# Hafnium-doped crystals: change in volume per atom and density of states near the Fermi level

This table holds change in volume per atom and density of states near the Fermi level for 12 hafnium-doped crystals. The calculations used PBEsol as implemented in the unnamed plane-wave code.

```
crystal      crystal structure                                                                defect  change in volume (%)  DOS within 0.4 eV of the Fermi level (states/eV per atom)
Pa                         fcc                                            Hf-doped, cell of 27 atoms                  -0.4                                                        1.9
Zr6In2Co                 P-62m                                            Hf-doped, cell of 27 atoms                  -0.1                                                        1.1
ZrNi2Si2                I4/mmm                                            Hf-doped, cell of 25 atoms                  -0.2                                                        0.6
AlNi                 CsCl type                                            Hf-doped, cell of 32 atoms                   4.2                                                        0.5
TiNiSi2                   Pmmm                                            Hf-doped, cell of 32 atoms                   1.6                                                        0.5
W                        Pm-3n                                            Hf-doped, cell of 32 atoms                   0.8                                                        0.5
WMoN2                    P-3m1                                            Hf-doped, cell of 36 atoms                   0.9                                                        0.4
Au                         fcc                                            Hf-doped, cell of 27 atoms                   0.7                                                        0.4
Zr2Ta5C7                  C2/m                                            Hf-doped, cell of 28 atoms                   0.8                                                        0.3
BaMg2Zn2Si3              P-4m2                                            Hf-doped, cell of 32 atoms                  -3.7                                                        0.3
TaNbN2                   P-6m2                                            Hf-doped, cell of 36 atoms                   0.4                                                        0.2
TaNbAl6                   Cmmm  Hf-doped, −0.75% biaxial strain in the (010) plane, cell of 32 atoms                   0.5                                                        0.2
```

The largest change in volume per atom is found for Hf-doped AlNi (4.2 %), the smallest change in volume per atom for Hf-doped BaMg2Zn2Si3 (-3.7 %). Knowing the density of states near the Fermi level of a crystal here does not tell much about its change in volume per atom. Crystals that contain nickel (3 of them) average 1.9 % in change in volume per atom, the rest 0.0 %.